**Table of electron affinity, band gap and ionisation energy for films with (010) faces that contain nitrogen**

Here are 9 films with (010) faces that contain nitrogen with their electron affinity, band gap and ionisation energy, calculated with LDA using SIESTA. These calculations start from structures that had already been relaxed with PBE.

```
crystal         crystal structure    film  electron affinity (eV)  band gap (eV)  ionisation energy (eV)
Y2Sc3AlN6(010)               C2/m  14.6 Å                    2.35            0.4                    2.72
Sc2AlInN4(010)               C2/m   7.9 Å                    3.50            0.6                    4.12
Ge2SiN4(010)               P2_1/m   4.6 Å                    5.71            0.5                    6.17
Si2GeN4(010)               P2_1/m   4.5 Å                    5.60            0.5                    6.14
YScN2(010)                   C2/m   8.3 Å                    2.62            0.3                    2.90
Ga3InN4(010)                   Cm   8.3 Å                    4.74            1.0                    5.78
MgSiN2(010)                Pna2_1   9.7 Å                    2.67            2.9                    5.61
Al2GaInN4(010)                 Cm   4.9 Å                    4.58            0.9                    5.53
Si2N2O(010)                Cmc2_1   5.5 Å                    4.16            2.5                    6.65
```

Where the electron affinity is larger, the ionisation energy tends to be higher too. Against this, Si2GeN4(010) has a larger electron affinity than Si2N2O(010) (5.60 eV against 4.16 eV), while its ionisation energy is lower: 6.14 eV against 6.65 eV. For YScN2(010) and MgSiN2(010), a similar electron affinity (2.62 eV, 2.67 eV) goes with a clearly different ionisation energy (2.90 eV, 5.61 eV).